### Crystals that contain silicon: calculated Fermi velocity and volume per atom

The following table gives the Fermi velocity and volume per atom of 15 crystals that contain silicon, as calculated with RPBE in GPAW. The column for the mean atomic mass was determined by the formula of each compound, not by the calculations.

```
crystal,structure,mean Fermi velocity (×10⁵ m/s),mean atomic mass (u),volume per atom (Å³)
HfCoSi,half-Heusler,1.82,88.50,16.58
Fe3Si,Fm-3m,2.87,48.91,11.36
SiPb3,P3m1,3.95,162.42,38.20
YSi,Cmcm,4.34,58.50,22.10
NiIrSi2,P4mm,4.36,76.77,13.18
SiSn,R-3m,4.40,73.40,28.54
SiC,rock salt,5.30,20.05,8.52
LiSi2,CdI2 type,5.43,21.04,19.13
BaSi2,CdI2 type,5.54,64.50,26.53
SrSi2,CdI2 type,6.04,47.93,24.48
NiPdSi2,P4mm,6.04,55.32,13.45
CaSi2,CdI2 type,6.19,32.08,22.33
NiSi2,fluorite,6.86,38.29,13.76
CoSi2,fluorite,7.19,38.37,13.14
SiC,WC type,10.79,20.05,9.32
```

- Crystals with a higher mean atomic mass generally had a lower Fermi velocity.
- An exception to this tendency was CoSi2: its mean atomic mass was higher than that of SiC (rock salt) (38.37 u against 20.05 u), yet its Fermi velocity was higher (7.19 ×10⁵ m/s against 5.30 ×10⁵ m/s).
- SiSn and Fe3Si also departed from the tendency: the mean atomic mass of SiSn was higher (73.40 u compared with 48.91 u), but its Fermi velocity (4.40 ×10⁵ m/s) was higher than the Fermi velocity of Fe3Si (2.87 ×10⁵ m/s).
- The Fermi velocity ranged from 1.82 ×10⁵ m/s for HfCoSi to 10.79 ×10⁵ m/s for SiC (WC type).
- The Fermi velocity decreased steadily down the group in the series CaSi2 6.19 ×10⁵ m/s, SrSi2 6.04 ×10⁵ m/s, BaSi2 5.54 ×10⁵ m/s.